A table of films with (11-20) faces with their surface energy, density of states near the Fermi level and work function

For 9 films with (11-20) faces, the surface energy, density of states near the Fermi level and work function given below were calculated with PBEsol using VASP 6.6.1.

```
crystal            crystal structure   film  surface energy (J/m²)  DOS within 0.2 eV of the Fermi level (states/eV per atom)  work function (eV)
PdPtSnSb(11-20)                 P3m1  4.1 Å                  0.813                                                      0.301                 4.6
ZnPtAs2(11-20)                   R3m  8.0 Å                  0.212                                                      0.328                 4.6
Si2GeC(11-20)                    R3m  6.7 Å                  0.768                                                      0.333                 4.5
ZnCu6(11-20)                    R-3m  3.8 Å                  1.774                                                      0.353                 4.3
In2NiCu2Au(11-20)               P3m1  6.6 Å                  1.051                                                      0.400                 4.6
Li5Mg(11-20)                   P-6m2  7.7 Å                  0.567                                                      0.473                 3.1
Hf4C3N(11-20)                   R-3m  4.9 Å                  3.902                                                      0.479                 3.6
OsMo(11-20)                  WC type  6.9 Å                  3.257                                                      1.006                 4.4
CuIr(11-20)                     R-3m  8.0 Å                  2.665                                                      1.224                 4.7
```

The highest density of states near the Fermi level belongs to CuIr(11-20), at 1.224 states/eV per atom. The lowest belongs to PdPtSnSb(11-20), at 0.301 states/eV per atom. Crystals with a higher density of states near the Fermi level mostly have a higher surface energy as well.

Li5Mg(11-20) and PdPtSnSb(11-20) go against this tendency: Li5Mg(11-20) has the higher density of states near the Fermi level (0.473 states/eV per atom against 0.301 states/eV per atom), yet its surface energy, 0.567 J/m², is lower than that of PdPtSnSb(11-20), 0.813 J/m². Li5Mg(11-20) and Hf4C3N(11-20) show that a similar density of states near the Fermi level need not mean a similar surface energy. The densities of states near the Fermi level are 0.473 states/eV per atom and 0.479 states/eV per atom, the surface energies 0.567 J/m² and 3.902 J/m².